## Results for crystals of space group P3m1: lattice parameter a and Poisson's ratio

Below are calculated values for 8 crystals of space group P3m1. The table gives the lattice parameter a and Poisson's ratio, computed with r2SCAN in VASP.

| crystal | a (Å) | Poisson's ratio |
|---|---|---|
| MgBeHg2Te4 | 4.459 | 0.34 |
| SiSn | 4.224 | 0.23 |
| AlGaInAs3 | 4.114 | 0.26 |
| AlGa5As6 | 4.011 | 0.24 |
| GaInP2 | 4.001 | 0.26 |
| LaLuO3 | 3.744 | 0.38 |
| MgCdO2 | 3.395 | 0.37 |
| MgTiN2 | 3.081 | 0.39 |

Crystals with a larger lattice parameter a mostly have a lower Poisson's ratio. Compare MgBeHg2Te4 with AlGa5As6. The lattice parameter a is 4.459 Å for MgBeHg2Te4 and 4.011 Å for AlGa5As6. The Poisson's ratio is 0.34 for MgBeHg2Te4 and 0.24 for AlGa5As6, so it is higher for the crystal with the larger lattice parameter a. The 3 crystals that contain magnesium have a mean Poisson's ratio of 0.37. The others have a mean of 0.27. The highest Poisson's ratio belongs to MgTiN2, at 0.39. The lowest belongs to SiSn, at 0.23.